# Mean nearest-neighbour distance, ionisation energy and minimum direct gap in a set of films with (100) faces

The table below lists the mean nearest-neighbour distance, ionisation energy and minimum direct gap of 14 films with (100) faces, all calculated with PBE in VASP.

```
crystal          crystal structure                     film  mean nearest-neighbour distance (Å)  ionisation energy (eV)  minimum direct gap (eV)
Al2GaInN4(100)                 I-4                   11.5 Å                                 1.90                     4.7                    0.566
Sr4Bi2O(100)                I4/mmm                    5.1 Å                                 2.84                     3.0                    0.558
Ga2In3As5(100)               I-4m2                    6.4 Å                                 2.58                     4.9                    0.708
ZnCd2Te3(100)                I-4m2                    9.1 Å                                 2.73                     5.3                    1.412
AlGa4SbAs4(100)               Imm2                    8.3 Å                                 2.49                     4.7                    0.768
Sr2ZrSnO6(100)                I4/m                    5.8 Å                                 2.10                     5.4                    3.044
ZnSiN2(100)                 Pna2_1                    5.3 Å                                 1.73                     5.5                    2.368
HfSnO4(100)                   Cmmm                   13.7 Å                                 2.04                     7.5                    1.435
TiO2(100)                     Pbcn                    9.2 Å                                 1.85                     7.8                    2.370
In3Sb2P(100)                 I-4m2                    6.8 Å                                 2.73                     4.6                    0.495
Ga3InO6(100)                     –  12 Å, In at the surface                                 1.90                     6.7                    2.004
GaInAsP(100)                Pmn2_1                    8.3 Å                                 2.44                     5.1                    1.236
Cd3Br4F2(100)               I4/mmm                    8.1 Å                                 2.46                     7.2                    2.329
SiGeO4(100)                P-42_1m                    4.4 Å                                 1.68                     7.9                    3.669
```

The mean nearest-neighbour distance spans from 1.68 Å for SiGeO4(100) up to 2.84 Å for Sr4Bi2O(100). On the whole, crystals with a larger mean nearest-neighbour distance have a lower ionisation energy, though there are exceptions. One exception is Cd3Br4F2(100) compared with Al2GaInN4(100). Although the mean nearest-neighbour distance of Cd3Br4F2(100) is larger, at 2.46 Å against 1.90 Å, its ionisation energy of 7.2 eV is higher than the 4.7 eV of Al2GaInN4(100). With mean nearest-neighbour distances of 2.49 Å and 2.46 Å, AlGa4SbAs4(100) and Cd3Br4F2(100) are nearly level, whereas their ionisation energies of 4.7 eV and 7.2 eV are not.